The table below lists minimum direct gaps for 12 crystals of space group I4/m, calculated with PBE in GPAW. Geometries come from an earlier relaxation with PBEsol. Mean atomic mass is taken from the formula and is not an output of the calculations. Not every crystal here is known to be makeable, since calculations of this kind do not show that. Some exist only on paper.

| crystal | minimum direct gap (eV) | mean atomic mass (u) |
|---|---|---|
| Sr2HfSnO6 | 4.30 | 56.8 |
| Sr2ZrHfO6 | 4.00 | 54.1 |
| Sr2TiSnO6 | 3.13 | 43.8 |
| Ca2ZrTiO6 | 2.81 | 31.5 |
| Mg2ZrTiO6 | 2.56 | 28.4 |
| Sr2ZrPbO6 | 2.45 | 57.0 |
| Ca2TaBiO6 | 2.42 | 56.6 |
| HfTiPb2O6 | 2.34 | 73.7 |
| PbZrO3 | 2.31 | 69.3 |
| Lu2AlBiO6 | 2.02 | 68.2 |
| Sc4InN5 | 1.51 | 36.5 |
| Sc4AlN5 | 1.16 | 27.7 |

The largest minimum direct gap in the table belongs to Sr2HfSnO6 at 4.30 eV, the smallest to Sc4AlN5 at 1.16 eV. Mean atomic mass does not follow minimum direct gap in any clear way across this table. Mean minimum direct gap is 3.47 eV for the 4 crystals that contain strontium and 2.14 eV for the rest.